For 9 crystals that contain indium I calculated the shear modulus, bulk modulus and mean nearest-neighbour distance with SevenNet-0, using SevenNet 0.13.0, and the following table sets out the results.

```
crystal        structure  shear modulus (GPa)  bulk modulus (GPa)  mean nearest-neighbour distance (Å)
Ga2In2AsN3          Fmm2                   30                  85                                 2.12
InCu2Sb           Pmn2_1                    8                  73                                 2.63
Sc3Al2InN6            Cm                  111                 216                                 2.14
AlInPd      half-Heusler                   13                  91                                 2.69
AlGaIn6N8             Cm                   57                 131                                 2.05
Sc3In2N5            C2/m                   92                 182                                 2.26
In7Ni4Sb             R3m                   20                  77                                 2.66
Ga4InSb2P3            Cm                   20                  52                                 2.46
In3As2P           C222_1                   20                  46                                 2.61
```

The shear modulus ranges from 8 GPa for InCu2Sb up to 111 GPa for Sc3Al2InN6. Where the mean nearest-neighbour distance is larger, the shear modulus is mostly lower. I would point to Sc3Al2InN6 and AlGaIn6N8 as a case that goes against this. Although Sc3Al2InN6 has the larger mean nearest-neighbour distance (2.14 Å, compared with 2.05 Å), its shear modulus (111 GPa) is higher than that of AlGaIn6N8 (57 GPa). Another exception I want to point out is Sc3In2N5 against Ga2In2AsN3: Sc3In2N5 has the larger mean nearest-neighbour distance (2.26 Å versus 2.12 Å), but its shear modulus of 92 GPa is higher than the 30 GPa of Ga2In2AsN3. Ga2In2AsN3 and Sc3Al2InN6 have nearly the same mean nearest-neighbour distance (2.12 Å and 2.14 Å), but their shear modulus differs clearly: 30 GPa against 111 GPa.